**Computed mean nearest-neighbour distance and density for a set of crystals of space group P2/m that contain phosphorus**

The table lists the mean nearest-neighbour distance and density of 12 crystals of space group P2/m that contain phosphorus, calculated with PET-OMAD-S in UPET. The mean atomic mass column is derived from the formula, not from the calculations.

```
crystal       mean nearest-neighbour distance (Å)  mean atomic mass (u)  density (g/cm³)
V2PNO                                       2.013                 32.57            3.789
Nb2PNO                                      2.158                 49.36            4.756
Ga2AsP                                      2.361                 61.34            4.731
Sc4Sb2AsP                                   2.720                 66.16            5.112
Ti4Sb2AsP                                   2.527                 67.61            6.142
InAgPBr                                     2.661                 83.39            6.384
Y4Sb2AsP                                    2.897                 88.13            5.722
TaAsP                                       2.516                 95.62            9.546
SnPbPCl                                     2.867                 98.08            6.240
Sn2Pb2P2BrCl                                2.888                103.64            6.426
SnPbPBr                                     2.901                109.20            6.612
Lu4Sb2AsP                                   2.817                131.16            9.034
```

- The mean nearest-neighbour distance is largest for SnPbPBr, at 2.901 Å, and smallest for V2PNO, at 2.013 Å.
- The mean nearest-neighbour distance and the mean atomic mass tend to go up and down together across the table.
- The tendency does not hold for TaAsP and Sc4Sb2AsP. Although TaAsP has a higher mean atomic mass (95.62 u, against 66.16 u for Sc4Sb2AsP), its mean nearest-neighbour distance of 2.516 Å is smaller than the 2.720 Å of Sc4Sb2AsP.
- Comparing Lu4Sb2AsP with Y4Sb2AsP gives a further exception. Although the mean atomic mass is higher for Lu4Sb2AsP (131.16 u) than for Y4Sb2AsP (88.13 u), the mean nearest-neighbour distance of Lu4Sb2AsP (2.817 Å) is smaller than that of Y4Sb2AsP (2.897 Å).